Computed densities of states near the Fermi level, crystals of space group I4/mmm that contain arsenic

Entries: 14 crystals of space group I4/mmm that contain arsenic. Columns: densities of states near the Fermi level, as calculated with PBEsol in FLEUR. Geometries come from an earlier relaxation with r2SCAN. Unlike the other columns, the mean atomic mass needs no calculation: the formula fixes it.

| crystal | DOS within 0.2 eV of the Fermi level (states/eV per atom) | mean atomic mass (u) |
|---|---|---|
| CaIr2As2 | 0.40 | 114.9 |
| BaRh2As2 | 0.69 | 98.6 |
| SrPd2As2 | 0.39 | 90.1 |
| CaPd2As2 | 0.38 | 80.6 |
| BaRu2As2 | 0.37 | 97.9 |
| As2SeO2 | 0.06 | 52.2 |
| CaCo2As2 | 0.55 | 61.6 |
| BaCu2As2 | 0.48 | 82.9 |
| SrFe2As2 | 0.62 | 69.8 |
| BaZn2As2 | 0.06 | 83.6 |
| LaNi2As2 | 0.49 | 81.2 |
| BaPd2As2 | 0.45 | 100.0 |
| BaNi2As2 | 0.76 | 80.9 |
| CaNi2As2 | 0.52 | 61.5 |

The density of states near the Fermi level grows steadily down the group: CaPd2As2 0.38 states/eV per atom, SrPd2As2 0.39 states/eV per atom, BaPd2As2 0.45 states/eV per atom. Across these entries the mean atomic mass and the density of states near the Fermi level vary without a clear pattern between them. Of the entries, 3 contain nickel. Their density of states near the Fermi level averages 0.59 states/eV per atom, that of the others 0.40 states/eV per atom.